## Data for crystals of space group P3m1: calculated bulk modulus, maximum zone-centre phonon frequency without LO shift and elastic constant C13

We calculated the bulk modulus, maximum zone-centre phonon frequency without LO shift and elastic constant C13 of 11 crystals of space group P3m1 with PBEsol. The calculations were run in VASP, and the results are collected in the table below. Calculations of this kind do not show whether all of these crystals can be made. Some of them exist only on paper.

| crystal | bulk modulus (GPa) | max. phonon at Γ, no LO shift (cm⁻¹) | C13 (GPa) |
|---|---|---|---|
| WMoC | 315 | 635.4 | 235.1 |
| NbWC | 283 | 668.8 | 181.1 |
| NbVCO | 267 | 704.2 | 141.3 |
| WSi3C4 | 230 | 830.7 | 90.0 |
| B3P2N | 198 | 979.2 | 66.0 |
| MgSnPbS3 | 65 | 275.1 | 50.5 |
| Hg4Se3S | 53 | 246.2 | 37.9 |
| Be5CdSe6 | 72 | 562.8 | 34.9 |
| CdHg2Te2S | 45 | 258.7 | 31.8 |
| Zn4Te3Se | 53 | 221.1 | 29.4 |
| NaLi5As2 | 33 | 426.0 | 11.7 |

As a rule, crystals with a higher elastic constant C13 also have a higher bulk modulus, though the tendency is not strict. Compare MgSnPbS3 with Be5CdSe6: the elastic constant C13 of MgSnPbS3 is higher (50.5 GPa against 34.9 GPa), while its bulk modulus is lower (65 GPa against 72 GPa). This runs against the tendency.

The 4 crystals that contain carbon have a mean bulk modulus of 274 GPa. For the others the mean is 74 GPa. Among these crystals the bulk modulus is highest for WMoC and lowest for NaLi5As2, with values of 315 GPa and 33 GPa.